The table lists the lattice parameters a of 6 crystals of space group P-4m2 that contain oxygen, calculated with PET-OMAD-S+D3(BJ) in UPET. The values of mean atomic mass were taken from the formulas and were not part of the computed results.

```
crystal,a (Å),mean atomic mass (u)
ZrSi3O8,5.4635,25
ScTaO4,3.4652,48
ZrTiO4,3.4586,34
SnSO,3.6250,56
LuTaO4,3.4894,70
Zr2HfGeO8,3.4932,47
```

No clear relation between the lattice parameter a and the mean atomic mass was found in this table. The crystals ScTaO4 and LuTaO4 had nearly the same lattice parameter a (3.4652 Å and 3.4894 Å) but clearly different values of mean atomic mass (48 u and 70 u). The lattice parameter a ranged from 3.4586 Å for ZrTiO4 to 5.4635 Å for ZrSi3O8.